# Overview of the volume per atom, Poisson's ratio and bulk modulus of crystals that contain magnesium

This table gives the volume per atom, Poisson's ratio and bulk modulus of 10 crystals that contain magnesium. All values were calculated with PBEsol using VASP.

```
crystal               volume per atom (Å³)  Poisson's ratio  bulk modulus (GPa)
MgZrTlIr (F-43m)                     17.98           0.3832                 138
MgAlAg2 (Heusler)                    16.56           0.3325                  94
Mg4TeS3 (Pm-3m)                      19.68           0.2260                  68
Mg2AsH (P4/mmm)                      16.08           0.2308                  62
MgZnSi2Sb2As2 (C2)                   25.33           0.2924                  58
Mg3Be (P6_3/mmc)                     18.29           0.2761                  49
Mg4GePb (P4/mmm)                     23.89           0.2177                  46
Mg3Cd (Cu3Au type)                   21.34           0.3253                  43
Mg2Pb (antifluorite)                 26.52           0.2561                  39
Mg3CdTe4 (Pm)                        33.62           0.3589                  38
```

Crystals with a higher bulk modulus tend to have a smaller volume per atom, although the trend is not without exceptions. For MgZrTlIr and Mg2AsH, the trend is reversed: MgZrTlIr has the higher bulk modulus of the two (138 GPa and 62 GPa), but the volume per atom of MgZrTlIr (17.98 Å³) is larger than that of Mg2AsH (16.08 Å³).